Minimum direct gap, electron affinity and ionisation energy of films that contain gallium

This table holds minimum direct gap, electron affinity and ionisation energy for 8 films that contain gallium, all calculated in SIESTA at the PBE+D3 level. These calculations start from structures relaxed with PBEsol.

| crystal | crystal structure | film | minimum direct gap (eV) | electron affinity (eV) | ionisation energy (eV) |
|---|---|---|---|---|---|
| GaIn2As3(11-20) | P3m1 | 8.4 Å | 1.11 | 3.8 | 4.88 |
| AlGa4Sb5(11-20) | R3m | 8.7 Å | 1.12 | 3.8 | 4.44 |
| Al4GaSb3P2(11-20) | R3m | 8.3 Å | 1.15 | 4.0 | 4.85 |
| AlGaInSb3(11-20) | P3m1 | 8.9 Å | 1.19 | 3.7 | 4.53 |
| GaInP2(11-20) | P3m1 | 6.0 Å | 1.40 | 4.3 | 5.43 |
| GaIn3P4(11-20) | R3m | 8.2 Å | 1.64 | 3.8 | 5.13 |
| GaAlAs2(11-20) | P3m1 | 4.0 Å | 1.99 | 3.6 | 5.51 |
| Ga2O3(100) | C2/m | 11.9 Å | 2.20 | 4.8 | 6.99 |

At the top of the ionisation energy range is Ga2O3(100) with 6.99 eV. At the bottom is AlGa4Sb5(11-20) with 4.44 eV. In most pairs of crystals, the one with the larger minimum direct gap also has the higher ionisation energy. An exception: AlGaInSb3(11-20) has a larger minimum direct gap than GaIn2As3(11-20) (1.19 eV, 1.11 eV), while its ionisation energy of 4.53 eV is lower than the 4.88 eV of GaIn2As3(11-20).